Density of states near the Fermi level and substitution energy for a set of point defects in crystals that contain carbon

The data set covers 16 point defects in crystals that contain carbon. For each of them it gives the density of states near the Fermi level and substitution energy, calculated with LDA using Quantum ESPRESSO.

| crystal | crystal structure | defect | DOS within 0.4 eV of the Fermi level (states/eV per atom) | substitution energy (eV) |
|---|---|---|---|---|
| Nb2Cr2CN | P4mm | Co-doped, cell of 24 atoms | 0.558 | 0.698 |
| TaC | WC type | Ti-doped, cell of 36 atoms | 0.722 | 0.235 |
| Ta3AlC2 | P6_3/mmc | Ga-doped, cell of 48 atoms | 0.201 | 0.023 |
| HfC | rock salt | B-doped, cell of 32 atoms | 0.163 | 1.258 |
| Ta2CN | Pmma | H-doped, cell of 32 atoms | 0.460 | 3.705 |
| SiGe2C | R3m | Al-doped, cell of 28 atoms | 0.184 | 0.426 |
| HfTaC2 | R-3m | Ti-doped, cell of 28 atoms | 0.271 | 0.380 |
| TaNbC2 | R-3m | Cr-doped, cell of 28 atoms | 0.360 | 2.033 |
| Ti4AlInC2 | P-6m2 | Si-doped, cell of 32 atoms | 0.355 | -0.553 |
| ZrVC2 | P4/mmm | B-doped, cell of 32 atoms | 0.412 | -0.071 |
| Y2C2IBr | – | Se-doped, sheet, cell of 24 atoms | 0.242 | 1.411 |
| Al3InC3 | P-6m2 | Pb-doped, cell of 28 atoms | 0.274 | 0.602 |
| ZrHfCN | P3m1 | Se-doped, cell of 36 atoms | 0.318 | 3.965 |
| TaNb2CN2 | C2 | B-doped, +2.4% biaxial strain in the (100) plane, cell of 24 atoms | 0.470 | 1.214 |
| Hf3CN2 | P-3m1 | Si-doped, cell of 24 atoms | 0.277 | 4.213 |
| NbSiC2 | P6_3mc | Ga-doped, cell of 32 atoms | 0.351 | 0.414 |

Knowing the substitution energy of a crystal here says little about its density of states near the Fermi level. For the crystals that contain nitrogen, 5 in number, the mean substitution energy is 2.759 eV. The rest come to 0.560 eV. At the top end of the substitution energy range stands Si-doped Hf3CN2 with 4.213 eV. The bottom end is Si-doped Ti4AlInC2 with -0.553 eV.

Neutral defects only are considered here. Their energies count atoms as exchanged with the pure elements.